Calculated c-axis product of resistivity and mean free path and formation energy, crystals that contain gold

Here we collect c-axis product of resistivity and mean free path and formation energy of 6 crystals that contain gold, each value calculated with r2SCAN using the unnamed code.

| crystal | structure | c-axis product of resistivity and mean free path (×10⁻¹⁶ Ω m²) | formation energy (eV/atom) |
|---|---|---|---|
| AgAu2 | I4/mmm | 8.97 | -0.0359 |
| TaAu | P4/mmm | 14.73 | -0.0410 |
| Au2Sn | I4/mmm | 14.83 | -0.0425 |
| AuPd | R-3m | 13.99 | -0.0746 |
| Au2Pd | I4/mmm | 10.19 | -0.0896 |
| InAu2 | I4/mmm | 9.90 | -0.1796 |

For this set, knowing the c-axis product of resistivity and mean free path tells us little about the formation energy. Au2Sn has the largest c-axis product of resistivity and mean free path in the table, at 14.83 ×10⁻¹⁶ Ω m², and AgAu2 the smallest, at 8.97 ×10⁻¹⁶ Ω m².